Calculations with LAK in VASP give the distance to the site's neighbours and change in volume per atom of the 13 point defects in crystals that contain niobium listed in the table below.

| crystal | crystal structure | defect | mean distance to neighbours (Å) | change in volume (%) |
|---|---|---|---|---|
| Nb3Pb | Pm-3n | 25% In | 3.0305 | -0.440 |
| Nb6AlIn | Pm-3 | 16.7% Ta | 3.0793 | 0.046 |
| TaNbAl6 | C2/m | 8.33% Ge | 2.8364 | 0.227 |
| TaNbC | P3m1 | 16.7% V | 2.1210 | -1.867 |
| ZrTaNb2N4 | P3m1 | Sb-doped, −2.4% biaxial strain in the (0001) plane, cell of 32 atoms | 2.3451 | 1.152 |
| NbP | NiAs type | 25% O | 2.4191 | -7.893 |
| Nb3AsP2 | Cm | 25% C | 2.4295 | -2.976 |
| NbRu3 | Cu3Au type | 16.7% Co | 2.7585 | -2.749 |
| NbO | Pm-3m | 8.33% Sb | 2.2880 | 2.266 |
| Nb3Te | Pm-3n | 25% Se | 2.9399 | -1.790 |
| TaNbSi2 | Pmm2 | 25% As | 2.9433 | 3.151 |
| NbC | rock salt | 6.25% Cl | 2.5829 | 3.839 |
| NbAl3Pt2 | Pmc2_1 | 25% Pd | 2.7995 | 0.733 |

Between the change in volume per atom and the distance to the site's neighbours no clear relation can be seen in this table. Of all the crystals in the table, NbC with 6.25% Cl has the largest change in volume per atom, 3.839 %, and NbP with 25% O the smallest, -7.893 %.